Table of formation energy, minimum direct gap, electronic permittivity and shear modulus for crystals that contain caesium

This table holds calculated formation energy, minimum direct gap, electronic permittivity and shear modulus for 9 crystals that contain caesium. The method was PBEsol, run in the unnamed plane-wave code.

```
crystal       structure  formation energy (eV/atom)  minimum direct gap (eV)  electronic relative permittivity  shear modulus (GPa)
CsNa3S2            C2/m                      −1.029                    1.957                               3.7                  7.9
Cs4GeSnCl12        R-3m                      −1.560                    2.315                               3.0                  6.1
ThCs2F6           P-62m                      −3.598                    6.461                               2.6                 17.4
CsRbBi2F8          P2/m                      −2.565                    4.579                               2.8                 20.5
CsSb4F13            I-4                      −2.412                    4.768                               2.8                  8.0
Cs4HfGeCl12        R-3m                      −1.804                    2.559                               3.0                  6.0
Cs2Ag4IBrCl4         Pm                      −0.967                    2.084                               3.6                  4.0
Cs5RbF6           P-3m1                      −2.662                    5.735                               2.4                 11.2
CsRbPb2Cl6       Pmn2_1                      −1.552                    3.345                               3.5                  8.0
```

The formation energy is highest for Cs2Ag4IBrCl4 and lowest for ThCs2F6. The values are −0.967 eV/atom and −3.598 eV/atom. The formation energy tends to follow the electronic permittivity. It is mostly higher where the electronic permittivity is higher.

CsNa3S2 is an exception. Its electronic permittivity is higher than that of Cs2Ag4IBrCl4, 3.7 against 3.6. Yet its formation energy is lower, −1.029 eV/atom against −0.967 eV/atom. Split the table in two. The 4 crystals that contain fluorine average −2.809 eV/atom in formation energy. The others average −1.382 eV/atom.